Table of band gap, effective electron mass and formation energy for crystals of four elements

For 8 crystals of four elements, the band gap, effective electron mass and formation energy given here were calculated with PBEsol, using GPAW.

| crystal | band gap (eV) | electron mass (mₑ) | formation energy (eV/atom) |
|---|---|---|---|
| CsRbPb2Cl6 (P4/mmm) | 1.75 | 0.2 | -1.53 |
| HfSi2GeO8 (C2/m) | 3.12 | 0.4 | -2.56 |
| ScAl2In3N6 (P3m1) | 0.77 | 0.2 | -0.68 |
| Hf2TiSiO8 (I-4m2) | 3.78 | 1.7 | -3.21 |
| Sn2Pb4Sb2O13 (Imm2) | 1.24 | 0.3 | -1.51 |
| Sc2TaNbO8 (P2) | 3.68 | 2.0 | -3.21 |
| Lu2ScTaO7 (Ama2) | 3.30 | 1.1 | -3.39 |
| TiSnPb2O6 (I4/m) | 2.26 | 0.3 | -1.91 |

Where the formation energy is higher, the band gap is mostly smaller. For Hf2TiSiO8 (formation energy -3.21 eV/atom, band gap 3.78 eV) and Lu2ScTaO7 (formation energy -3.39 eV/atom, band gap 3.30 eV), the tendency fails: the higher formation energy belongs to Hf2TiSiO8, yet its band gap is larger. Averaged over the 3 crystals that contain lead, the band gap is 1.75 eV, compared with 2.93 eV for the rest.